Using UPET with PET-OMAD-S+D3(BJ), the distance to the site's neighbours and change in volume per atom were calculated for 8 point defects in crystals that contain antimony, and the results are collected in the table below.

```
crystal     crystal structure                                           defect  mean distance to neighbours (Å)  change in volume (%)
BiSbTe3                  R-3m                        I-doped, cell of 30 atoms                             3.15                 1.105
InSb                    I-4m2  6.25% Sn, +1% biaxial strain in the (001) plane                             2.82                 0.302
Al5GaSb6                 P3m1                       Si-doped, cell of 36 atoms                             2.59                -0.434
Al6InSb7                  R3m                                         3.57% Si                             2.44                -0.736
GaAlSb2                  P3m1                       Si-doped, cell of 36 atoms                             2.40                -1.369
YPtSb            half-Heusler                                           25% Ge                             2.73                -1.723
Al6Sb3As2P               P31m                                         16.7% Se                             2.52                -1.940
SbTe                    P-3m1                                         16.7% As                             2.90                -3.126
```

- The distance to the site's neighbours ranges from 2.40 Å for Si-doped GaAlSb2 up to 3.15 Å for I-doped BiSbTe3.
- For this set of crystals, the change in volume per atom does not follow the distance to the site's neighbours in any obvious way.
- The 4 crystals that contain aluminium have a mean distance to the site's neighbours of 2.49 Å, while the others have a mean distance to the site's neighbours of 2.90 Å.